This table lists the minimum optical phonon frequency, formation energy and bulk modulus of 14 crystals that contain lead. All values were calculated with PET-MAD-S 1.6 in UPET.

| crystal | structure | min. optical phonon at Γ (cm⁻¹) | formation energy (eV/atom) | bulk modulus (GPa) |
|---|---|---|---|---|
| Si5PbN8 | I-4 | 124 | -0.72 | 241 |
| SiGe2Pb | P-4m2 | 60 | 0.19 | 58 |
| SiGe2Pb | R3m | 48 | 0.22 | 55 |
| CaAl4PbS8 | P422 | 37 | -1.39 | 42 |
| Pb4Te2SeS | C2/m | 33 | -0.59 | 45 |
| Cd2SnPb2Se5 | R3m | 33 | -0.62 | 55 |
| GaPb4 | I4/mmm | 21 | 0.07 | 46 |
| SiSnPb3 | R3m | 17 | 0.29 | 39 |
| SnPbTeS | C2/m | -32 | -0.45 | 45 |
| Pb4Se3S | Pmmm | -46 | -0.69 | 49 |
| Zn2Pb3Te4Se | C2/m | -50 | -0.45 | 25 |
| Cs2SnPbCl6 | P4/mmm | -70 | -1.72 | 24 |
| ZnPb2Te3 | I4/mmm | -108 | -0.37 | 33 |
| Pb4CI4 | I4/mmm | -204 | -0.04 | 34 |

The highest bulk modulus belongs to Si5PbN8 (241 GPa). The lowest bulk modulus belongs to Cs2SnPbCl6 (24 GPa). In most cases a higher minimum optical phonon frequency goes with a higher bulk modulus. The tendency does not always hold. For CaAl4PbS8 the minimum optical phonon frequency is 37 cm⁻¹, for Pb4Se3S it is -46 cm⁻¹. The bulk modulus of CaAl4PbS8 is 42 GPa, which is lower than the 49 GPa of Pb4Se3S. Among the crystals that contain silicon, 4 in all, the mean bulk modulus is 98 GPa. Among the others it is 40 GPa. In the phonon table, watch for negative numbers. Each one stands for an imaginary frequency. If any appear, the structure is not stable in this form.